**Comparison of crystals that contain cadmium by density and mean nearest-neighbour distance**

Below are 16 crystals that contain cadmium with their density and mean nearest-neighbour distance, each calculated in UPET using PET-MAD-S 1.6.

```
crystal,density (g/cm³),mean nearest-neighbour distance (Å)
CdAg (R-3m),9.75,2.8994
CdAg (P-3m1),9.65,2.9036
Mg2CdAg3 (P-3m1),7.37,2.8470
Cd4TeSe3 (R-3m),6.98,2.8731
CdHgPbTe2Se (Cm),6.98,2.7713
CdSn2Pb3S6 (Pm),6.40,2.8204
Cd4HgSe5 (P3m1),5.98,2.6599
Cd4TeSe3 (P-43m),5.56,2.6896
NaLaCd4P4 (P2/m),5.30,2.6865
MgCdTe2 (R3m),4.73,2.8064
ZnCd2C3N6 (C2/m),4.64,1.4954
Al4Cd2Se5S3 (Cm),4.54,2.4987
CdP2 (Pa-3),4.49,2.2721
CaCdF4 (Cmmm),4.07,2.2298
MgCd2S3 (Imm2),3.92,2.4803
MgCd2S3 (P6_3mc),3.91,2.4971
```

Sorting by density roughly sorts by mean nearest-neighbour distance too: the higher the density, the larger the mean nearest-neighbour distance, on the whole. Not every pair follows the rule. The density of ZnCd2C3N6 is higher than that of MgCd2S3 (P6_3mc), 4.64 g/cm³ against 3.91 g/cm³, yet its mean nearest-neighbour distance, 1.4954 Å, is smaller than that of MgCd2S3 (P6_3mc), 2.4971 Å. A further exception involves Cd4HgSe5 and MgCdTe2. Of the two, Cd4HgSe5 has the higher density (5.98 g/cm³ versus 4.73 g/cm³) and yet the smaller mean nearest-neighbour distance (2.6599 Å versus 2.8064 Å).